What follows is a table of 17 crystals of space group P4/mmm. The bulk modulus, Young's modulus and volume per atom in it were calculated at the r2SCAN level with the unnamed plane-wave code.

```
crystal	bulk modulus (GPa)	Young's modulus (GPa)	volume per atom (Å³)
ScGaN2	213.9	364	10.52
ZrHfN2	272.9	405	11.82
Ca2Ti2O5	155.6	199	12.09
Al2NiRu	193.7	287	12.58
NiW	280.7	284	13.08
Ba2GaSbO6	146.9	243	13.28
Ti2NbAl5	124.6	210	15.94
ZrHfSiC	156.6	244	16.07
TiTa3Ru2	224.8	208	16.16
Nb3Al5	142.6	178	16.26
AgAu	129.0	81	17.33
Li2MgAg	34.9	37	17.69
TaNb	188.7	110	18.04
In2Ru	116.2	156	21.06
Cd2SeS	75.8	94	21.65
NaLi2TlTe3	26.6	25	32.31
Tl2ICl	17.9	17	39.38
```

There is a general tendency for the volume per atom to be smaller when the Young's modulus is higher, but it is a tendency, not a strict rule. Compare ZrHfSiC with Ca2Ti2O5. Although ZrHfSiC has the higher Young's modulus, 244 GPa against 199 GPa, its volume per atom of 16.07 Å³ is larger than that of Ca2Ti2O5, 12.09 Å³.

We see the same kind of exception with In2Ru and AgAu. Although the Young's modulus of In2Ru is higher (156 GPa against 81 GPa), its volume per atom is larger: 21.06 Å³ for In2Ru versus 17.33 Å³ for AgAu. The volume per atom ranges from 10.52 Å³ for ScGaN2 up to 39.38 Å³ for Tl2ICl.